Distance to the site's neighbours and maximum gap near the Fermi level across point defects in crystals that contain tin

This table holds distance to the site's neighbours and maximum gap near the Fermi level for 18 point defects in crystals that contain tin. The values come from PBE calculations in VASP 6.6.1.

\begin{tabular}{lrrrr}
\hline
crystal & crystal structure & defect & mean distance to neighbours (Å) & max. gap near the Fermi level (eV) \\
\hline
MgSnB2O6 & R-3 & 12.5\% Si & 1.6166 & 3.04 \\
CaLa2SnO6 & R-3 & Sb-doped, cell of 40 atoms & 2.1479 & 2.41 \\
Cs2SnI6 & Fm-3m & Ge-doped, cell of 36 atoms & 2.7926 & 2.19 \\
Sr2TiSnO6 & I4/m & Sb-doped, cell of 40 atoms & 2.0981 & 1.94 \\
SnPb2O4 & P4\_2/mbc & Ta-doped, cell of 28 atoms & 2.0275 & 1.90 \\
MgZnSn2O6 & R3 & Sb-doped, cell of 40 atoms & 2.0674 & 1.59 \\
Rb2Sn2O3 & R-3m & Na-doped, cell of 28 atoms & 2.9232 & 1.56 \\
Si3Sn2C5 & P3m1 & B-doped, cell of 30 atoms & 2.0191 & 1.23 \\
Al2Ga2SnO8 & C2/m & 4.17\% P & 2.3200 & 1.15 \\
ZnSnO3 & R-3 & Sb-doped, cell of 40 atoms & 2.0526 & 1.08 \\
Si2SnC3 & Imm2 & N-doped, cell of 30 atoms & 1.8418 & 1.01 \\
ZnSnS2 & – & 11.1\% In, sheet & 2.6059 & 1.01 \\
SnSiO4 & Cmmm & N-doped, cell of 24 atoms & 1.7983 & 1.01 \\
HfSn3O8 & P2/m & 6.25\% N & 2.1336 & 0.94 \\
Si4SnC5 & R3m & 6.67\% N & 1.9597 & 0.80 \\
Cd2SnO4 & Imma & Sb-doped, cell of 28 atoms & 2.2004 & 0.62 \\
Si3SnC4 & P3m1 & P-doped, cell of 32 atoms & 2.2915 & 0.50 \\
GeSn2Te2S & P3m1 & Bi-doped, cell of 24 atoms & 3.0638 & 0.39 \\
\hline
\end{tabular}

Maximum gap near the Fermi level and distance to the site's neighbours show no clear relation in this table. Sb-doped MgZnSn2O6 and Na-doped Rb2Sn2O3 have nearly the same maximum gap near the Fermi level (1.59 eV and 1.56 eV) but clearly different distance to the site's neighbours: 2.0674 Å against 2.9232 Å.